Below are linear thermal expansion coefficient at 300 K, longitudinal speed of sound and entropy at 298 K for 20 crystals that contain tin. Every value is a calculated result. The calculations used PBEsol and were run in VASP 6.6.1.

| crystal | linear thermal expansion at 300 K (×10⁻⁶/K) | longitudinal speed of sound (km/s) | entropy at 298 K (J/(K·mol of atoms)) |
|---|---|---|---|
| GeSnO4 (I4_1/a) | 7 | 6.24 | 17.67 |
| Si7Sn (P-4m2) | 3 | 7.17 | 22.58 |
| Ba2TiSnO6 (Fm-3m) | 9 | 6.71 | 22.79 |
| Si3Sn (Fmm2) | 3 | 5.84 | 26.32 |
| Ca3Ga3GeSn2H3 (R3) | 17 | 4.54 | 29.40 |
| ZrTi3Ni4Sn4 (P-43m) | 8 | 5.59 | 29.45 |
| ZrTiNi2Sn2 (P-4m2) | 8 | 5.55 | 30.06 |
| Mg8SiSn3 (Pm-3m) | 16 | 5.09 | 32.25 |
| MgCuSn (half-Heusler) | 16 | 4.59 | 34.54 |
| ScNi2Sn (Heusler) | 14 | 5.28 | 35.24 |
| HfPdSn (half-Heusler) | 8 | 4.54 | 36.30 |
| KSnP (P6_3mc) | 16 | 4.01 | 37.74 |
| Cd3SnS4 (P4/mmm) | 19 | 4.56 | 38.54 |
| HfSnSe (P4/nmm) | 11 | 4.30 | 38.64 |
| Zr3Sn (Pm-3n) | 9 | 4.73 | 38.94 |
| Sr3SnO (Pm-3m) | 15 | 4.51 | 38.99 |
| SnPbSe2 (R-3m) | 19 | 3.63 | 48.62 |
| SnPb2Se3 (P-3m1) | 20 | 3.52 | 49.44 |
| BaSn (Cmcm) | 14 | 3.09 | 50.13 |
| SnPb3 (Cu3Au type) | 23 | 2.51 | 61.06 |

The longitudinal speed of sound ranges from 2.51 km/s for SnPb3 to 7.17 km/s for Si7Sn. In this table, a higher longitudinal speed of sound tends to go with a lower entropy at 298 K. The tendency has exceptions. ScNi2Sn and Ca3Ga3GeSn2H3 are an example of an exception. Although the longitudinal speed of sound of ScNi2Sn is higher, at 5.28 km/s against 4.54 km/s, its entropy at 298 K is higher, at 35.24 J/(K·mol of atoms) against 29.40 J/(K·mol of atoms).